Below, the maximum atomic spin moment, degree of spin polarisation near the Fermi level, formation energy and density of states near the Fermi level are listed for 12 crystals of space group P-3m1. These values were obtained from calculations with PBE in VASP 6.6.1.

| crystal | max. spin moment of an atom (μB) | degree of spin polarisation (%) | formation energy (eV/atom) | DOS within 0.2 eV of the Fermi level (states/eV per atom) |
|---|---|---|---|---|
| Co2Ru3 | 0.9 | 31.51 | 0.55 | 1.4 |
| HfMnIn2Si2 | 3.4 | 30.77 | 0.24 | 0.7 |
| Fe5Pt | 2.8 | 59.43 | 0.08 | 1.0 |
| Co5Cu | 1.7 | 70.10 | 0.05 | 1.1 |
| NiPd5 | 0.9 | 42.03 | 0.02 | 1.7 |
| Ti3Ni2 | 0.7 | 21.82 | -0.14 | 1.2 |
| VCrAs2 | 2.6 | 21.55 | -0.30 | 0.7 |
| Ti2CrCN2 | 2.4 | 13.11 | -1.04 | 0.3 |
| Na2CoNiO4 | 0.8 | 77.60 | -1.21 | 0.4 |
| Ca2ZrVS6 | 0.6 | 53.64 | -1.33 | 0.4 |
| Sr2ZrVS6 | 0.6 | 55.23 | -1.46 | 0.4 |
| Ba2ZrVS6 | 0.5 | 57.58 | -1.56 | 0.4 |

A tendency can be seen for the formation energy to be higher where the density of states near the Fermi level is higher. Against this tendency, Ti3Ni2 has a higher density of states near the Fermi level than HfMnIn2Si2 (1.2 states/eV per atom against 0.7 states/eV per atom) and still a lower formation energy (-0.14 eV/atom against 0.24 eV/atom). Of all crystals listed, NiPd5 has the highest density of states near the Fermi level, at 1.7 states/eV per atom, and Ti2CrCN2 the lowest, at 0.3 states/eV per atom. The mean density of states near the Fermi level is 0.4 states/eV per atom among the 3 crystals that contain zirconium and 0.9 states/eV per atom among the others.